The table lists the elastic constant C13, longitudinal speed of sound and band gap of 9 crystals of space group I-4m2. All values were calculated with PBEsol in GPAW 26.7.0.

| crystal | C13 (GPa) | longitudinal speed of sound (km/s) | band gap (eV) |
|---|---|---|---|
| B3SbAs2 | 69 | 6.975 | 0.76 |
| Cd2HgTe2Se | 39 | 3.137 | 0.00 |
| Hg3TeS2 | 47 | 3.018 | 0.00 |
| Si3GeSn2 | 47 | 5.331 | 0.21 |
| Al3As2N | 73 | 6.412 | 0.23 |
| Al2InSbP2 | 52 | 5.383 | 0.91 |
| Al2InAs3 | 51 | 5.040 | 0.99 |
| SiO2 | 37 | 8.354 | 5.79 |
| GaIn2SbAs2 | 43 | 4.008 | 0.00 |

The longitudinal speed of sound and the band gap tend to rise together. There may be exceptions. Not every pair follows the trend. For Al3As2N, the longitudinal speed of sound is 6.412 km/s and the band gap is 0.23 eV. For Al2InAs3, they are 5.040 km/s and 0.99 eV. So Al3As2N has the higher longitudinal speed of sound but the smaller band gap.